GPAW calculations with MS2 supplied the electron affinity, minimum direct gap and ionisation energy of the 9 films that contain tellurium tabulated below. Relaxed structures served as input, obtained beforehand with PBEsol.

| crystal | crystal structure | film | electron affinity (eV) | minimum direct gap (eV) | ionisation energy (eV) |
|---|---|---|---|---|---|
| Cd2TeSe(11-20) | R3m | 11.1 Å | 4.079 | 1.45 | 5.53 |
| CdTe(10-10) | wurtzite | 7.9 Å | 3.793 | 1.59 | 5.38 |
| CdHgTeSe(11-20) | R3m | 6.7 Å | 4.226 | 1.12 | 5.35 |
| ZnCdTe2(110) | I-42d | 11.1 Å | 3.583 | 1.74 | 5.32 |
| Ge3SnTe4(010) | Cm | 6.3 Å | 4.365 | 0.54 | 4.69 |
| TlBiTe2(11-20) | R-3m | 9.0 Å | 3.887 | 0.93 | 4.52 |
| KNaLi2Te2(110) | Pmma | 9.3 Å | 1.880 | 2.53 | 4.41 |
| GeTe(100) | – | 12 Å, Ge at the surface | 3.808 | 0.49 | 4.25 |
| LaCuTeO(100) | P4/nmm | 8.3 Å | 1.908 | 1.32 | 3.11 |

The minimum direct gap ranges from 0.49 eV for GeTe(100) to 2.53 eV for KNaLi2Te2(110). Crystals with a larger minimum direct gap tend to have a smaller electron affinity. Against the trend, CdHgTeSe(11-20) combines a larger minimum direct gap than GeTe(100) (1.12 eV versus 0.49 eV) with a larger electron affinity (4.226 eV versus 3.808 eV).